Below are calculated mean nearest-neighbour distance, lattice parameter b and minimum direct gap for 10 crystals of space group Pm that contain selenium. The method throughout is PBE+D3(BJ), and the code is VASP.

<table>
<tr><th>crystal</th><th>mean nearest-neighbour distance (Å)</th><th>b (Å)</th><th>minimum direct gap (eV)</th></tr>
<tr><td>Ga2In2TeSe3</td><td>2.5456</td><td>3.958</td><td>0.3</td></tr>
<tr><td>ZrHfSe2S2</td><td>2.5785</td><td>3.671</td><td>0.6</td></tr>
<tr><td>WMo3Se5S3</td><td>2.4529</td><td>3.231</td><td>1.1</td></tr>
<tr><td>Ga8Te3Se3S2</td><td>2.4612</td><td>3.860</td><td>0.5</td></tr>
<tr><td>WSeS</td><td>2.4496</td><td>3.217</td><td>1.2</td></tr>
<tr><td>BiSb3Te2Se4</td><td>2.8565</td><td>4.135</td><td>0.3</td></tr>
<tr><td>Mo4Se7S</td><td>2.4949</td><td>3.261</td><td>1.1</td></tr>
<tr><td>BiSbTe2Se</td><td>2.9698</td><td>4.249</td><td>0.2</td></tr>
<tr><td>MoTeSe</td><td>2.6185</td><td>3.363</td><td>1.1</td></tr>
<tr><td>HfSn3Se4S4</td><td>2.6153</td><td>3.728</td><td>0.8</td></tr>
</table>

The largest lattice parameter b belongs to BiSbTe2Se, with 4.249 Å, and the smallest lattice parameter b to WSeS, with 3.217 Å. There is a rough trend in the table: a larger minimum direct gap mostly comes with a smaller lattice parameter b. For HfSn3Se4S4 and ZrHfSe2S2 the rule breaks down. The minimum direct gap is 0.8 eV for HfSn3Se4S4 and 0.6 eV for ZrHfSe2S2, while the lattice parameter b is 3.728 Å for HfSn3Se4S4 and 3.671 Å for ZrHfSe2S2, so the lattice parameter b of HfSn3Se4S4 is larger. The mean lattice parameter b is 3.285 Å among the 3 crystals that contain molybdenum and 3.831 Å among the rest.